For each of 13 crystals of three elements, the table gives the effective hole mass, band gap and effective electron mass, computed with PBE+D3 using the GPAW code. The crystal structures had already been relaxed with PBE+D3(BJ) before these calculations were made.

```
crystal  structure  hole mass (mₑ)  band gap (eV)  electron mass (mₑ)
Ag4I3Cl       P3m1           0.683           1.11                 0.2
CdHgI4       P-4m2           0.561           1.51                 0.2
In6Se5S         Cm           0.129           0.39                 0.1
CdHgCl4       C2/m           1.274           2.42                 0.4
In2SbBr         Cm           0.508           0.37                 0.2
Ga2TeSe       P3m1           0.116           0.32                 0.1
BiSbI6          R3           1.337           2.13                 0.5
Zn2PI          R3m           0.231           0.81                 0.2
In4Se3S         Cm           0.156           0.43                 0.1
GaInS2         R3m           0.303           0.94                 0.2
Al2SbBr         Cm           0.748           0.39                 0.5
Ag3AuI4       P3m1           0.691           1.01                 0.2
In2SeS         R3m           0.212           0.55                 0.1
```

No crystal in the table has a band gap above that of CdHgCl4, which comes to 2.42 eV, and none falls below that of Ga2TeSe, at 0.32 eV. Where the band gap is larger, the effective hole mass is usually larger as well.

One pair that breaks the pattern is GaInS2 and Al2SbBr. Although GaInS2 has a larger band gap (0.94 eV, compared with 0.39 eV for Al2SbBr), its effective hole mass is smaller (0.303 mₑ, compared with 0.748 mₑ). A further exception comes from In4Se3S and In2SbBr. The band gap of In4Se3S is larger, 0.43 eV compared with 0.37 eV, but its effective hole mass of 0.156 mₑ is smaller than the 0.508 mₑ found for In2SbBr. A mean band gap of 0.42 eV for the 4 crystals that contain selenium compares with 1.19 eV for all the others.